Calculated values of density, maximum atomic spin moment and mean nearest-neighbour distance for crystals of space group R3 that contain oxygen

We calculate the density, maximum atomic spin moment and mean nearest-neighbour distance of 18 crystals of space group R3 that contain oxygen with PBE in VASP, and the table below gives the results.

```
crystal	density (g/cm³)	max. spin moment of an atom (μB)	mean nearest-neighbour distance (Å)
VMn2AlO6	4.7	4.1	1.92
CoNi2SO6	5.2	2.5	1.81
Sc2RuBiO6	6.4	0.8	2.08
AlFeBi2O6	8.1	4.0	2.01
LaScRu2O6	6.5	0.8	2.09
ScRu2BiO6	7.5	0.8	2.10
La2TiBiO6	6.4	0.3	2.13
CoNi2WO6	7.2	2.4	1.96
SrCaScRuO6	4.8	1.9	2.07
LaRu2BiO6	8.5	0.8	2.12
Cr3NiO6	5.3	2.7	1.96
Mn2NiSnO6	5.9	3.9	2.00
CrNiO3	5.6	2.3	1.93
MnCoSn2O6	6.2	4.4	2.07
BaCo2AsPO8	4.8	2.6	1.80
Mn2InBiO6	7.3	3.9	2.06
VCr2AlO6	4.7	2.9	1.94
ScFe3O6	4.8	3.8	1.95
```

As a tendency, the table pairs a larger mean nearest-neighbour distance with a higher density. The tendency does not hold for La2TiBiO6 and AlFeBi2O6. Although La2TiBiO6 has the larger mean nearest-neighbour distance of the two, 2.13 Å against 2.01 Å, its density of 6.4 g/cm³ is lower than the 8.1 g/cm³ of AlFeBi2O6. The mean nearest-neighbour distance is largest for La2TiBiO6, at 2.13 Å, and smallest for BaCo2AsPO8, at 1.80 Å. CoNi2WO6 and ScFe3O6 have nearly the same mean nearest-neighbour distance (1.96 Å and 1.95 Å), but clearly different values of density: 7.2 g/cm³ and 4.8 g/cm³. Calculated with PBE, volumes tend to exceed measured ones slightly, and densities fall slightly short.